We report the formation energy, mean nearest-neighbour distance and density of states near the Fermi level of 11 crystals that contain vanadium. All values were computed with PBEsol in VASP.

```
crystal	formation energy (eV/atom)	mean nearest-neighbour distance (Å)	DOS within 0.2 eV of the Fermi level (states/eV per atom)
HfV2SiC4 (P3m1)	0.0028	1.94	0.661
V3CrMoN5 (P3m1)	-1.0846	2.05	0.483
ZrV4N5 (R-3m)	-1.2908	2.06	0.701
Nb2V2CN3 (Imm2)	-1.0652	2.10	0.496
VMo3N4 (P-3m1)	-0.8043	2.12	0.414
VS (Pnma)	-1.0481	2.31	0.895
V2SeS (C2/m)	-0.8266	2.36	0.992
VSi (Cmmm)	-0.3976	2.46	0.725
ZrV9 (P-6m2)	0.3493	2.63	1.769
CaVSi (P4/nmm)	-0.3661	2.65	0.691
VPd3 (Cu3Au type)	-0.2449	2.71	1.139
```

Among these crystals, the mean nearest-neighbour distance is largest for VPd3 (2.71 Å). It is smallest for HfV2SiC4 (1.94 Å). A larger mean nearest-neighbour distance usually goes with a higher density of states near the Fermi level in this set.

VMo3N4 and HfV2SiC4 form an exception. VMo3N4 leads in mean nearest-neighbour distance, with 2.12 Å against 1.94 Å. Its density of states near the Fermi level is lower nonetheless, with 0.414 states/eV per atom against 0.661 states/eV per atom. CaVSi and VS form one more exception. The larger mean nearest-neighbour distance belongs to CaVSi (2.65 Å, compared with 2.31 Å for VS). The density of states near the Fermi level of CaVSi, at 0.691 states/eV per atom, is lower than the 0.895 states/eV per atom found for VS. The mean nearest-neighbour distance barely separates ZrV9 (2.63 Å) from CaVSi (2.65 Å). The density of states near the Fermi level does, with 1.769 states/eV per atom against 0.691 states/eV per atom.